Calculated values of the band gaps for 11 crystals that contain lead are collected in the table. The calculations used PBE0@PBE in GPAW. Before these calculations, the structures had been relaxed with another method, PBE. One column is not a calculated result: the mean atomic mass, which is fixed by the formula.

| crystal | structure | band gap (eV) | mean atomic mass (u) |
|---|---|---|---|
| Rb2SnPbI6 | P4/mmm | 2.01 | 126 |
| Pb6SeS5 | P-3m1 | 1.41 | 124 |
| CsTlPb2Br6 | Pmn2_1 | 4.32 | 123 |
| CaHgPbSe3 | P-6 | 1.37 | 114 |
| HfPb4O6 | R-3c | 3.11 | 100 |
| CsPbCl3 | Pnma | 4.99 | 89 |
| KPbCl3 | cubic perovskite | 3.46 | 71 |
| Rb6PbO5 | I4mm | 3.17 | 67 |
| BaPb3S2O10 | Cm | 5.50 | 61 |
| SrZr2PbO6 | Pmm2 | 5.48 | 57 |
| PbBPF10 | P-62m | 8.85 | 34 |

At the top of the range of band gap is PbBPF10 with 8.85 eV. At the bottom is CaHgPbSe3 with 1.37 eV. A larger band gap mostly goes with a lower mean atomic mass in this table. Rb2SnPbI6 goes against this tendency. Its band gap is larger than that of CaHgPbSe3 (2.01 eV against 1.37 eV), yet its mean atomic mass, 126 u, is higher than the 114 u of CaHgPbSe3.